The table below lists the maximum zone-centre phonon frequency without LO shift, density and density of states near the Fermi level of 9 crystals of space group Fm-3m, all of which were calculated with PBE in Quantum ESPRESSO 7.5.

```
crystal    max. phonon at Γ, no LO shift (cm⁻¹)  density (g/cm³)  DOS within 0.2 eV of the Fermi level (states/eV per atom)
LaSc3                                    180.62              4.1                                                       1.64
Ca3Mg                                    178.85              1.7                                                       1.21
K3Ba                                      80.94              1.5                                                       1.19
Ca3Cd                                    177.04              2.9                                                       0.98
CsK3                                      65.31              1.3                                                       0.92
Ca3In                                    179.54              3.0                                                       0.70
LaMg3                                    222.05              3.3                                                       0.52
Ba2CoMoO6                                688.11              6.5                                                       0.46
ZrZn3                                    203.76              7.3                                                       0.33
```

In most cases, the crystals with a higher density are also the ones whose maximum zone-centre phonon frequency without LO shift is higher, so the two properties tend to rise together. LaSc3 does not follow this trend, however: its density is higher than that of LaMg3 (4.1 g/cm³ against 3.3 g/cm³), yet its maximum zone-centre phonon frequency without LO shift, 180.62 cm⁻¹, is lower than the 222.05 cm⁻¹ of LaMg3. The maximum zone-centre phonon frequency without LO shift ranges from 65.31 cm⁻¹ for CsK3, which has the lowest maximum zone-centre phonon frequency without LO shift, up to 688.11 cm⁻¹ for Ba2CoMoO6, which has the highest maximum zone-centre phonon frequency without LO shift.